# Distance to the site's neighbours and change in volume per atom in a set of point defects in crystals that contain boron

This brief collects calculated values of distance to the site's neighbours and change in volume per atom for 7 point defects in crystals that contain boron. All calculations were done with PET-OMAD-S+D3(BJ) in UPET.

```
crystal	crystal structure	defect	mean distance to neighbours (Å)	change in volume (%)
AlBAs2	R3m	S-doped, cell of 28 atoms	1.96	-1.442
GaB3P2N2	Cm	S-doped, cell of 32 atoms	1.89	-0.164
BN	wurtzite	C-doped, cell of 36 atoms	1.57	0.832
AlBPN	R3m	C-doped, cell of 28 atoms	1.59	0.856
GaBAs2	R3m	Sn-doped, cell of 28 atoms	2.51	2.097
Al3BAs4	Amm2	Ge-doped, cell of 32 atoms	2.51	2.680
InB2P3	R3	12.5% Sn	2.53	5.847
```

At 5.847 %, the change in volume per atom of InB2P3 with 12.5% Sn is the largest in the set. At the other end is S-doped AlBAs2, with -1.442 %. In most cases, a crystal whose distance to the site's neighbours is larger also has a larger change in volume per atom. One exception is S-doped AlBAs2. Its distance to the site's neighbours of 1.96 Å is larger than the 1.57 Å of C-doped BN, but its change in volume per atom, -1.442 %, is smaller than that of C-doped BN, 0.832 %. The distance to the site's neighbours of Ge-doped Al3BAs4, 2.51 Å, is close to the 2.53 Å of InB2P3 with 12.5% Sn. Their values of the change in volume per atom are well apart, 2.680 % and 5.847 %.